The density and volume per atom shown here for 9 crystals of space group F-43m that contain silicon come from PBE calculations run in the unnamed code. Mean atomic masses in the table follow from the formulas and are not results of the calculations.

```
crystal  mean atomic mass (u)  density (g/cm³)  volume per atom (Å³)
Si2C                     22.7             2.12                 17.78
Ta5Si                   155.5            13.79                 18.73
Si5N                     25.7             3.00                 14.26
Si2Sn                    58.3             4.40                 22.01
Si4C                     24.9             2.48                 16.66
PdRu5Si                  91.4             6.72                 22.58
RuSi4                    42.7             4.45                 15.93
TaSi3                    66.3             6.03                 18.26
SiSn4                   100.6             5.10                 32.73
```

- The largest volume per atom in the table belongs to SiSn4 (32.73 Å³), the smallest to Si5N (14.26 Å³).
- In most cases, the crystals whose volume per atom is larger also have a higher mean atomic mass.
- Si2C and Si5N go against this tendency. The volume per atom of Si2C is larger (17.78 Å³ against 14.26 Å³), but its mean atomic mass is lower (22.7 u against 25.7 u).